Table of minimum direct gap, ionisation energy and electron affinity for films that contain oxygen

Here 6 films that contain oxygen are compared by their minimum direct gap, ionisation energy and electron affinity, each value calculated with HISS as implemented in the unnamed code. These values were computed on structures relaxed beforehand with r2SCAN.

| crystal | crystal structure | film | minimum direct gap (eV) | ionisation energy (eV) | electron affinity (eV) |
|---|---|---|---|---|---|
| AuO(110) | P2_1/c | 14.0 Å | 1.2 | 7.07 | 6.381 |
| V2O5(100) | Pmmn | 8.8 Å | 3.9 | 8.99 | 5.181 |
| Cu2O(311) | Pn-3m | 6.4 Å | 2.4 | 5.84 | 3.455 |
| BiVO4(101) | I4_1/a | 14.0 Å | 4.1 | 7.25 | 3.128 |
| SiO2(101) | P4_12_12 | 8.2 Å | 8.4 | 10.68 | 2.297 |
| BaSrCa2Sb2O(100) | I4mm | 9.6 Å | 0.7 | 2.80 | 2.091 |

Next, set ionisation energy against minimum direct gap. On the whole, the crystals with a higher ionisation energy are those with a larger minimum direct gap. Compare AuO(110) with Cu2O(311). With 7.07 eV against 5.84 eV, AuO(110) has the higher ionisation energy, and still its minimum direct gap is smaller: 1.2 eV against 2.4 eV.